Calculated mean nearest-neighbour distance, energy above the bulk, band gap and layer spacing of sheets that contain sulfur

Here we look at 10 sheets that contain sulfur. Their mean nearest-neighbour distance, energy above the bulk, band gap and layer spacing, as listed below, are results of calculations with rev-vdW-DF2, performed in VASP.

```
crystal          form  mean nearest-neighbour distance (Å)  energy above the bulk (J/m²)  band gap (eV)  layer spacing (Å)
MnFeP2S6     2 layers                                2.141                          0.33           0.00               6.32
Ni2SbPS6     2 layers                                2.224                          0.40           0.00               6.27
ZrSO         3 layers                                2.279                          0.69           0.00               5.19
NbS2Br2      2 layers                                2.400                          0.24           1.48               6.53
ZnSnS2       3 layers                                2.441                          0.29           1.07               7.75
ReMo2Se3S3   2 layers                                2.443                          0.41           0.00               6.33
Al8Te2Se3S3  2 layers                                2.443                          0.26           1.24               8.26
Al2Ge2S5     2 layers                                2.516                          0.29           0.00              15.14
ScGe2SbS5    2 layers                                2.640                          0.44           0.00              15.34
Sb4Te2Se3S   2 layers                                2.875                          0.40           0.30               9.74
```

When we compare energy above the bulk and band gap, we find that they tend to move in opposite directions: a higher energy above the bulk mostly goes with a smaller band gap. The trend does not hold for Sb4Te2Se3S and Al2Ge2S5. Although the energy above the bulk of Sb4Te2Se3S is higher (0.40 J/m² compared with 0.29 J/m²), its band gap of 0.30 eV is larger than the 0.00 eV of Al2Ge2S5. Of the crystals in the table, ZrSO has the highest energy above the bulk, 0.69 J/m², and NbS2Br2 has the lowest, 0.24 J/m².